## Bulk modulus and lattice parameter a for a set of crystals with the cubic perovskite structure

The table lists the bulk modulus and lattice parameter a of 9 crystals with the cubic perovskite structure, calculated with MACE-MPA-0 in MACE 0.3.16.

```
crystal,bulk modulus (GPa),a (Å)
RbMnF3,54.5,4.331
KMnF3,58.5,4.277
BaTiS3,65.9,4.821
AlInO3,146.1,3.734
BaNbO3,156.3,4.151
HfSnO3,165.2,4.142
SrRuO3,170.5,3.981
SrNbO3,172.5,4.079
CaNbO3,191.5,4.038
```

At 191.5 GPa, the bulk modulus of CaNbO3 is the highest in the table. At 54.5 GPa, that of RbMnF3 is the lowest. The lattice parameter a mostly falls as the bulk modulus rises: a higher bulk modulus tends to mean a smaller lattice parameter a. One exception is SrNbO3. Its bulk modulus is higher than that of AlInO3, 172.5 GPa against 146.1 GPa, but its lattice parameter a is larger, 4.079 Å against 3.734 Å. The series CaNbO3 191.5 GPa, SrNbO3 172.5 GPa, BaNbO3 156.3 GPa replaces one element by the next in its group, and each step lowers the bulk modulus.